### Results for crystals of space group I-42m that contain tellurium: Debye temperature and elastic constant C44

This entry records the Debye temperature and elastic constant C44 of 10 crystals of space group I-42m that contain tellurium. The values came from PET-OMAD-S calculations run in UPET.

| crystal | elastic Debye temperature (K) | C44 (GPa) |
|---|---|---|
| NbCu3Te4 | 150.02 | 13.3 |
| Ga2HgTe4 | 150.56 | 17.5 |
| CaCu2SiTe4 | 126.53 | 4.3 |
| Rb2HgSnTe4 | 122.26 | 6.2 |
| K2HgSnTe4 | 128.24 | 4.6 |
| NaMg2AlTe4 | 161.42 | 13.3 |
| Cu2HgPbTe4 | 147.09 | 18.1 |
| In2HgTe4 | 150.43 | 18.0 |
| Mg2AlAgTe4 | 188.81 | 18.8 |
| CdAg2GeTe4 | 170.16 | 21.2 |

The Debye temperature ranged from 122.26 K for Rb2HgSnTe4 up to 188.81 K for Mg2AlAgTe4. Crystals with a higher elastic constant C44 mostly had a higher Debye temperature as well.

Cu2HgPbTe4 and NaMg2AlTe4 were one exception. Although Cu2HgPbTe4 had the higher elastic constant C44 (18.1 GPa, against 13.3 GPa for NaMg2AlTe4), its Debye temperature of 147.09 K was lower than the 161.42 K of NaMg2AlTe4. For the 5 crystals that contain mercury, the mean Debye temperature came to 139.72 K. For the remaining crystals it came to 159.39 K.